Each row gives the calculated mean nearest-neighbour distance and surface energy of one of 11 films with (10-10) faces (PET-MAD-S 1.6, UPET).

```
crystal            crystal structure    film  mean nearest-neighbour distance (Å)  surface energy (J/m²)
MgZnSe2(10-10)                P6_3mc  10.8 Å                               2.4325                    0.5
LiAgCl2(10-10)                  R-3m   8.6 Å                               2.4241                    0.4
Li2Ga4PtRh(10-10)               R-3m   5.0 Å                               2.5404                    1.1
InN(10-10)                  wurtzite   9.1 Å                               2.0924                    1.4
ZrHf(10-10)                     R-3m   6.4 Å                               2.9930                    1.9
ThNa2F6(10-10)                 P-62m   5.2 Å                               2.2444                    0.4
Ti2Ga(10-10)                P6_3/mmc   7.8 Å                               2.6173                    2.3
ZrRe2(10-10)                P6_3/mmc   4.6 Å                               2.6310                    3.0
GaInS3(10-10)                    R32   7.4 Å                               2.3532                    0.0
Ru(10-10)                        hcp  18.8 Å                               2.6218                    3.0
Ga6SbAs5(10-10)                 P31m  12.1 Å                               2.4518                    0.6
```

The mean nearest-neighbour distance mostly rises with the surface energy: a higher surface energy tends to come with a larger mean nearest-neighbour distance. The trend fails for InN(10-10) against MgZnSe2(10-10). With the higher surface energy (1.4 J/m² against 0.5 J/m²), InN(10-10) has the smaller mean nearest-neighbour distance (2.0924 Å against 2.4325 Å).